The mean nearest-neighbour distance, shear modulus and bulk modulus of 8 crystals of two elements were calculated with RPBE in SIESTA, and the results are collected in the following table.

```
crystal,structure,mean nearest-neighbour distance (Å),shear modulus (GPa),bulk modulus (GPa)
Sr3In,Fm-3m,3.7908,7.56,18
MgCd3,P-6m2,3.1141,10.80,38
GeSn,zinc blende,2.7381,28.49,42
ZnTe,wurtzite,2.7067,21.81,44
FeCo,CsCl type,2.4912,86.57,164
AlCo,CsCl type,2.4881,104.75,167
NiSi2,fluorite,2.3780,45.63,134
ZrC,NiAs type,2.3662,130.62,211
```

The highest bulk modulus in the table belongs to ZrC (211 GPa), the lowest bulk modulus to Sr3In (18 GPa). Shear modulus and bulk modulus are positively correlated in this set: crystals whose shear modulus is higher mostly have a higher bulk modulus. The trend does not hold for GeSn and ZnTe. Although the shear modulus of GeSn, 28.49 GPa, is higher than that of ZnTe, 21.81 GPa, the bulk modulus of GeSn (42 GPa) is lower than that of ZnTe (44 GPa).